# Data on crystals that contain titanium: Debye temperature and Young's modulus

This table collects calculated Debye temperature and Young's modulus for 10 crystals that contain titanium, obtained with PW91 as implemented in SIESTA. The mean atomic mass is not a result of the calculations but follows directly from the formula.

| crystal | elastic Debye temperature (K) | mean atomic mass (u) | Young's modulus (GPa) |
|---|---|---|---|
| Ti2Pt2SiGe (P-4m2) | 333.8 | 98 | 166 |
| TiWCN (R3m) | 609.6 | 64 | 422 |
| TiZn (R-3m) | 323.8 | 57 | 94 |
| SrTi2PbO6 (Fm-3m) | 580.7 | 49 | 271 |
| Li4Zr3Ti (I4mm) | 263.2 | 44 | 42 |
| Li2ZrTi (Imma) | 282.0 | 38 | 43 |
| BaCaTi2O6 (P4mm) | 392.1 | 37 | 97 |
| Li2TiWO6 (R3) | 443.2 | 34 | 117 |
| Li4ZrTi3 (I4mm) | 306.7 | 33 | 45 |
| TiN (rock salt) | 920.2 | 31 | 461 |

The Debye temperature ranges from 263.2 K for Li4Zr3Ti to 920.2 K for TiN. In general, a higher Debye temperature goes with a higher Young's modulus in this table, though not in every case. Compared with Ti2Pt2SiGe, BaCaTi2O6 has the higher Debye temperature (392.1 K against 333.8 K), but its Young's modulus, 97 GPa, is lower than the 166 GPa of Ti2Pt2SiGe. Averaged over the 3 crystals that contain zirconium, the Debye temperature is 284.0 K, compared with 514.8 K for the rest. These results say nothing about whether each crystal can be made. Several exist only on paper.